## Gap between filled and empty levels and maximum atomic spin moment across point defects in crystals that contain titanium

The table holds calculated gap between filled and empty levels and maximum atomic spin moment for 9 point defects in crystals that contain titanium. All runs used HSE06 in VASP 6.6.1. All calculations start from structures relaxed with PBEsol.

| crystal | crystal structure | defect | gap between filled and empty levels (eV) | max. spin moment of an atom (μB) |
|---|---|---|---|---|
| ZrHf2TiO8 | C2/m | Hf vacancy, cell of 35 atoms | 0.694 | 0.602 |
| ZrTiO4 | Pmc2_1 | Ti vacancy, cell of 23 atoms | 2.026 | 0.933 |
| BaTiO3 | R3m | Sr-doped, cell of 35 atoms | 0.000 | 0.192 |
| Li5TiP3 | C2/c | Ti vacancy, cell of 35 atoms | 0.000 | 0.516 |
| TiSiO4 | C2 | Ta-doped, cell of 36 atoms | 0.311 | 0.327 |
| Cs2TiF6 | P-3m1 | 8.33% O | 3.421 | 0.755 |
| MgTiO3 | – | Cl-doped, sheet, cell of 30 atoms | 1.701 | 0.448 |
| TiS2 | – | S vacancy, sheet, cell of 47 atoms | 0.166 | 0.155 |
| ZrTi2Pb3O9 | Pm | Sb-doped, cell of 30 atoms | 0.348 | 0.426 |

On the whole, the gap between filled and empty levels follows the maximum atomic spin moment: a larger maximum atomic spin moment mostly comes with a larger gap between filled and empty levels. Compare the Ti vacancy in Li5TiP3 with Ta-doped TiSiO4: the Ti vacancy in Li5TiP3 has the larger maximum atomic spin moment (0.516 μB versus 0.327 μB), but a gap between filled and empty levels (0.000 eV) that is smaller than that of Ta-doped TiSiO4 (0.311 eV).